Films with (10-10) faces: maximum atomic spin moment and mean nearest-neighbour distance

This table holds maximum atomic spin moment and mean nearest-neighbour distance for 10 films with (10-10) faces. The values come from PBEsol calculations run in GPAW.

```
crystal          crystal structure                    film  max. spin moment of an atom (μB)  mean nearest-neighbour distance (Å)
CrPtSbAs(10-10)                  –  7 Å, As at the surface                             2.952                                 2.61
VPtSi(10-10)              P6_3/mmc                   7.3 Å                             0.000                                 2.36
CoNi2O3(10-10)               P-3m1                   5.0 Å                             1.165                                 1.82
MnZnSe2(10-10)               P-3m1                   9.8 Å                             4.059                                 2.60
FePd(10-10)              NiAs type                   6.9 Å                             2.961                                 2.56
Co2Cu(10-10)                 P-3m1                   8.5 Å                             1.793                                 2.39
CrFeTe2(10-10)               P-3m1                  13.9 Å                             2.938                                 2.58
CrPtSbP(10-10)                   –   7 Å, P at the surface                             2.919                                 2.55
CoCu(10-10)              NiAs type                   6.4 Å                             1.679                                 2.41
MnNiTe2(10-10)               P-3m1                  10.4 Å                             3.503                                 2.60
```

MnZnSe2(10-10) tops the table in maximum atomic spin moment with 4.059 μB, while VPtSi(10-10) comes last with 0.000 μB. The maximum atomic spin moment and the mean nearest-neighbour distance tend to rise together: a larger maximum atomic spin moment usually comes with a larger mean nearest-neighbour distance.

The tendency does not hold for MnZnSe2(10-10) and CrPtSbAs(10-10). The maximum atomic spin moment of MnZnSe2(10-10) is larger, at 4.059 μB against 2.952 μB, but its mean nearest-neighbour distance is smaller: 2.60 Å against 2.61 Å. Averaged over the 3 crystals that contain cobalt, the maximum atomic spin moment is 1.546 μB, against 2.762 μB for the rest.